For 19 crystals that contain potassium, I give the refractive index, Young's modulus and transverse speed of sound below. These are calculated values, obtained with PBEsol as implemented in VASP 6.6.1.

| crystal | structure | long-wavelength refractive index | Young's modulus (GPa) | transverse speed of sound (km/s) |
|---|---|---|---|---|
| KLi2Sb | Heusler | 2.879 | 40.27 | 2.25 |
| K2Mg2SbP | Imma | 2.631 | 40.23 | 2.44 |
| KNaTaNbO6 | Pmmm | 2.418 | 290.98 | 4.49 |
| KYS2 | R-3m | 2.239 | 74.29 | 3.07 |
| KHgAs3O6 | R3 | 2.091 | 22.11 | 1.36 |
| KYSO | P2/m | 2.084 | 91.64 | 3.33 |
| RbKS3 | Cmc2_1 | 2.052 | 25.18 | 1.94 |
| RbKTe | half-Heusler | 1.879 | 15.71 | 1.43 |
| K2AgBr3 | P-3m1 | 1.843 | 17.13 | 1.26 |
| KNaSb2O6 | R3 | 1.801 | 81.80 | 2.65 |
| K3LiI4 | Pm-3m | 1.777 | 17.49 | 1.43 |
| K3AgCl4 | Pm-3m | 1.747 | 28.15 | 1.97 |
| Rb3KI4 | Pm-3m | 1.698 | 14.06 | 1.24 |
| Rb2KTaO8 | I-42m | 1.665 | 35.52 | 1.73 |
| RbK2TaO8 | I-4 | 1.663 | 39.47 | 1.89 |
| K2ICl | P4/mmm | 1.627 | 18.76 | 1.66 |
| KClO3 | R3m | 1.575 | 26.47 | 2.07 |
| K3NaS2O8 | P-3m1 | 1.540 | 52.39 | 2.77 |
| K2NaAlF6 | Fm-3m | 1.420 | 75.81 | 3.18 |

I find the highest refractive index for KLi2Sb (2.879) and the lowest for K2NaAlF6 (1.420). There is no evident trend connecting the Young's modulus with the refractive index in these data.

Mean refractive index: 2.437 for the 3 crystals that contain antimony, 1.832 for all others. I note that K2Mg2SbP and RbK2TaO8 are close in Young's modulus, 40.23 GPa versus 39.47 GPa, yet far apart in refractive index, 2.631 versus 1.663. These calculations do not show whether every one of these crystals can be made, and some exist only on paper.